The table below lists 10 crystals that contain scandium with their formation energy and mean nearest-neighbour distance, all calculated with r2SCAN+rVV10 in the unnamed code.

```
crystal             formation energy (eV/atom)  mean nearest-neighbour distance (Å)
Li12Sc4SO11 (Amm2)                      -2.326                                1.944
Sc3InO (Pm-3m)                          -1.672                                2.393
Ba2ScTaO6 (Fm-3m)                       -3.578                                2.188
LaScGa2O6 (I-42m)                       -2.887                                2.021
ScAlN2 (I-42d)                          -1.704                                1.955
Sc2Te2Se (R-3m)                         -1.562                                2.826
MgSc2Se4 (R-3m)                         -1.576                                2.543
Sc2GeSe4 (R3m)                          -1.412                                2.623
ScPbAsBr2 (P-6m2)                       -0.821                                2.863
ScNbPb2F6 (Amm2)                        -2.589                                2.274
```

The formation energy is highest for ScPbAsBr2 (-0.821 eV/atom) and lowest for Ba2ScTaO6 (-3.578 eV/atom). Broadly speaking, the crystals whose mean nearest-neighbour distance is larger are also the ones whose formation energy is higher. One exception is Ba2ScTaO6 compared with Li12Sc4SO11: Ba2ScTaO6 has the larger mean nearest-neighbour distance of the two (2.188 Å against 1.944 Å), yet its formation energy is lower (-3.578 eV/atom against -2.326 eV/atom). The same happens with ScNbPb2F6 and ScAlN2. The mean nearest-neighbour distance of ScNbPb2F6, at 2.274 Å, is larger than the 1.955 Å of ScAlN2, but the formation energy of ScNbPb2F6 is lower, at -2.589 eV/atom against -1.704 eV/atom. If we take only the 4 crystals that contain oxygen, the mean formation energy is -2.616 eV/atom. For the rest it is -1.611 eV/atom.